In this example, 10 crystals that contain potassium are compared. Their band gaps were calculated with r2SCAN, using VASP. Before these calculations, the crystal structures had been relaxed with PBE. No calculation is needed for the mean atomic mass, since it follows from the formula of each crystal.

\begin{tabular}{lrrr}
\hline
crystal & structure & mean atomic mass (u) & band gap (eV) \\
\hline
KYPt2As2 & Pmm2 & 111.3 & 0.00 \\
KNaSb2O6 & R3 & 40.2 & 3.05 \\
KLi2AuO2 & Ama2 & 47.0 & 1.86 \\
K4As3 & Cmcm & 54.5 & 0.00 \\
KLi2AuO2 & I4mm & 47.0 & 3.07 \\
K5ICl4 & P4/mmm & 46.4 & 4.41 \\
KAs4ClO6 & P6/mmm & 39.2 & 3.61 \\
KZr2BiO6 & P4/mmm & 52.7 & 2.37 \\
K5NaTe3 & P-62m & 66.8 & 1.55 \\
RbKMn2F6 & Fm-3m & 34.8 & 2.35 \\
\hline
\end{tabular}

When the mean band gap is taken separately, 1.20 eV is obtained for the 3 crystals that contain arsenic and 2.67 eV for the others. It can be seen that band gap and mean atomic mass mostly run in opposite directions: the crystals with a larger band gap usually have a lower mean atomic mass. The trend does not hold everywhere. Compared with RbKMn2F6, KLi2AuO2 (I4mm) has a larger band gap (3.07 eV against 2.35 eV), but its mean atomic mass is higher (47.0 u against 34.8 u).